**Table of crystals that contain titanium with their density, volume per atom and bulk modulus**

The table lists the density, volume per atom and bulk modulus of 10 crystals that contain titanium, calculated with PBEsol in GPAW. The calculations do not produce the mean atomic mass. It follows from the formula.

```
crystal        structure  mean atomic mass (u)  density (g/cm³)  volume per atom (Å³)  bulk modulus (GPa)
TiRu2W            P4/mmm                108.46             12.6                  14.3              279.91
CsTiTlBr6           P3m1                 96.06              5.0                  31.9               10.19
TiAlIrRu           F-43m                 92.03             11.1                  13.8              246.45
Ti3Pd         Cu3Au type                 62.51              6.6                  15.8              145.65
BaSrHfTiO6          Pmmm                 54.73              6.9                  13.2              177.03
Ti3Ga              Fm-3m                 53.33              5.6                  15.8              123.32
Ti2Ni       antifluorite                 51.48              5.3                  16.0              132.34
TiAlFeCo           F-43m                 47.41              6.6                  11.9              208.51
TiN              WC type                 30.94              5.4                   9.6              276.76
Li2TiAl          Heusler                 22.18              2.5                  14.6               62.08
```

The lowest bulk modulus belongs to CsTiTlBr6 (10.19 GPa), the highest bulk modulus to TiRu2W (279.91 GPa). When we move to crystals whose density is higher, the bulk modulus mostly becomes higher too. BaSrHfTiO6 runs against this tendency: its density is higher than that of TiN (6.9 g/cm³ against 5.4 g/cm³), yet its bulk modulus is lower (177.03 GPa against 276.76 GPa). A similar density, 5.3 g/cm³ for Ti2Ni and 5.4 g/cm³ for TiN, does not bring a similar bulk modulus. The values are 132.34 GPa and 276.76 GPa.